## Longitudinal speed of sound, Young's modulus and volume per atom of crystals of space group C2/m

Take 7 crystals of space group C2/m. Their longitudinal speed of sound, Young's modulus and volume per atom were worked out with PET-MAD-S 1.6 in UPET, and that is what the table shows.

| crystal | longitudinal speed of sound (km/s) | Young's modulus (GPa) | volume per atom (Å³) |
|---|---|---|---|
| Al2CuRh | 5.51 | 138 | 13.6 |
| CuSbS2 | 4.01 | 44 | 18.9 |
| Si3Ge | 6.97 | 129 | 20.8 |
| Pb5Te4Se | 2.90 | 52 | 34.0 |
| Si3Sn | 6.00 | 108 | 23.3 |
| Zr2TiNbN4 | 7.44 | 311 | 11.1 |
| Nb2Mo3 | 5.10 | 178 | 16.6 |

Pb5Te4Se comes out with the largest volume per atom in the table, 34.0 Å³, while Zr2TiNbN4 has the smallest, 11.1 Å³. On the whole, the larger the volume per atom, the lower the Young's modulus, as a rule rather than without fail. Compare Si3Sn with CuSbS2. The volume per atom is larger for Si3Sn (23.3 Å³ against 18.9 Å³), but the Young's modulus of Si3Sn is higher (108 GPa against 44 GPa).